# The mean nearest-neighbour distance and density of crystals of space group I4/mcm

We calculated the mean nearest-neighbour distance and density of 17 crystals of space group I4/mcm with PET-OMat-S in UPET 0.3.1, and the results are listed below. Keep in mind that the mean atomic mass column is taken from the formula, not from the calculations.

```
crystal  mean nearest-neighbour distance (Å)  density (g/cm³)  mean atomic mass (u)
ScAlO3                                 1.924             4.14                  24.0
Ti5Si3                                 2.553             4.34                  40.4
CuSi2                                  2.455             4.72                  39.9
ScGaO3                                 1.985             5.07                  32.5
ScInO3                                 2.123             5.28                  41.6
InP                                    2.743             5.62                  72.9
V5SiB2                                 2.185             5.62                  38.1
CuAgI2                                 2.969             6.46                 106.3
CdPbS2                                 2.750             6.86                  95.9
V5Ge3                                  2.503             7.04                  59.1
MgRuSn4                                2.866             7.46                 100.0
AgAuI2                                 2.994             8.13                 139.7
Mo2Si                                  2.529             8.35                  73.3
FeSn2                                  2.751             8.46                  97.8
Hf2Ni                                  2.681            12.89                 138.6
AlPt3                                  2.661            16.85                 153.1
Ta2Pt                                  2.699            17.38                 185.7
```

- No crystal here goes above the mean nearest-neighbour distance of AgAuI2, which is 2.994 Å, or below that of ScAlO3, which is 1.924 Å.
- A higher mean atomic mass mostly goes with a larger mean nearest-neighbour distance here, although the trend is not strict.
- Not every crystal fits, though. AlPt3 has a higher mean atomic mass than FeSn2 (153.1 u against 97.8 u), yet a smaller mean nearest-neighbour distance (2.661 Å against 2.751 Å).
- ScAlO3 1.924 Å, ScGaO3 1.985 Å, ScInO3 2.123 Å: along this series, where one element moves down its group, the mean nearest-neighbour distance rises at every step.